The table below lists the change in volume per atom, density of states near the Fermi level and substitution energy of 11 oxygen-doped crystals, all calculated with HSE06 in the unnamed code.

\begin{tabular}{lrrrrr}
\hline
crystal & crystal structure & defect & change in volume (\%) & DOS within 0.4 eV of the Fermi level (states/eV per atom) & substitution energy (eV) \\
\hline
Hf8CN4 & R-3m & O-doped, cell of 26 atoms & -0.065 & 0.36 & -0.8 \\
Y4TaN5 & I4 & O-doped, cell of 40 atoms & -0.594 & 0.19 & -2.1 \\
Zr3InN2 & P6\_3/mmc & O-doped, cell of 36 atoms & -0.049 & 0.35 & -1.4 \\
YC2 & I4/mmm & O-doped, cell of 24 atoms & 0.289 & 0.21 & -2.2 \\
Nb4N5 & I4/m & O-doped, cell of 36 atoms & 0.389 & 0.16 & -1.8 \\
B13C2 & R-3m & O-doped, cell of 60 atoms & 0.441 & 0.11 & -0.5 \\
Hf5N4 & R-3m & O-doped, cell of 36 atoms & 0.137 & 0.35 & -0.8 \\
ScB2 & P6/mmm & O-doped, cell of 24 atoms & 0.713 & 0.20 & -0.1 \\
Y3SnC & Pm-3m & O-doped, cell of 35 atoms & -1.095 & 0.43 & -3.8 \\
Hf4InN3 & P6\_3/mmc & O-doped, cell of 48 atoms & 0.095 & 0.23 & -0.4 \\
Ti2AlC & P6\_3/mmc & O-doped, cell of 32 atoms & -1.022 & 0.29 & -3.1 \\
\hline
\end{tabular}

Crystals with a higher density of states near the Fermi level tend to have a smaller change in volume per atom, though there are exceptions. Counterexample: O-doped Hf5N4, density of states near the Fermi level 0.35 states/eV per atom, change in volume per atom 0.137 %, against O-doped Y4TaN5, density of states near the Fermi level 0.19 states/eV per atom, change in volume per atom -0.594 %. The density of states near the Fermi level is higher for O-doped Hf5N4, the change in volume per atom larger. The highest density of states near the Fermi level in the table belongs to O-doped Y3SnC (0.43 states/eV per atom). The lowest density of states near the Fermi level belongs to O-doped B13C2 (0.11 states/eV per atom). Every defect is neutral. The energies count atoms as exchanged with the pure elements.